The following table gathers 8 sheets that contain titanium, together with their ionisation energy, electron affinity, band gap and energy above the bulk as calculated at the r2SCAN+D3(BJ) level in the unnamed code.

| crystal | form | ionisation energy (eV) | electron affinity (eV) | band gap (eV) | energy above the bulk (J/m²) |
|---|---|---|---|---|---|
| TiGeTe6 | 2 layers | 4.890 | 4.4 | 0.51 | 0.372 |
| HfTiSe4 | single layer | 5.573 | 5.4 | 0.19 | 0.375 |
| TiS3 | 2 layers | 5.576 | 5.1 | 0.51 | 0.419 |
| Hf2TiSe4S2 | single layer | 5.861 | 5.4 | 0.46 | 0.358 |
| HfTiSe2S2 | 3 layers | 5.867 | 5.6 | 0.31 | 0.387 |
| ZrHf2TiS8 | 3 layers | 6.554 | 5.6 | 0.91 | 0.372 |
| TiSn3SeS7 | single layer | 6.774 | 6.0 | 0.82 | 0.298 |
| Zr2TiSnN4Cl4 | single layer | 6.844 | 5.1 | 1.79 | 0.239 |

As for the ionisation energy, the two ends of the range are marked by Zr2TiSnN4Cl4 with 6.844 eV and by TiGeTe6 with 4.890 eV. If you plot the ionisation energy against the band gap, most points follow a rising trend, so a larger band gap usually means a higher ionisation energy. Not every pair follows the trend. Compare TiGeTe6 and HfTiSe2S2: the band gap is 0.51 eV for TiGeTe6 and 0.31 eV for HfTiSe2S2, while the ionisation energy is 4.890 eV and 5.867 eV, so here the ionisation energy is lower for the crystal whose band gap is larger.